### Calculated formation energy, mean nearest-neighbour distance and density of crystals of space group R-3m that contain molybdenum

Below, the formation energy, mean nearest-neighbour distance and density are listed for 9 crystals of space group R-3m that contain molybdenum. These values were obtained from calculations with MACE-MPA-0 in MACE 0.3.16.

```
crystal  formation energy (eV/atom)  mean nearest-neighbour distance (Å)  density (g/cm³)
Ti4MoN5                       -1.46                                 2.12            6.117
TiMo3N4                       -0.57                                 2.15            7.927
Mo2N                          -0.22                                 2.16            9.612
TiMo3                         -0.11                                 2.73            8.782
AlMo3                         -0.04                                 2.71            8.468
W4Mo                           0.00                                 2.74           17.306
RuMo                           0.14                                 2.75           10.955
TaMo                           0.20                                 2.74           13.438
WMo                            0.39                                 2.71           14.223
```

The largest mean nearest-neighbour distance in the table is found for RuMo (2.75 Å), and the smallest for Ti4MoN5 (2.12 Å). Where the mean nearest-neighbour distance is larger, the formation energy is mostly higher too. Against this tendency, W4Mo has a larger mean nearest-neighbour distance than WMo (2.74 Å against 2.71 Å) and still a lower formation energy (0.00 eV/atom against 0.39 eV/atom).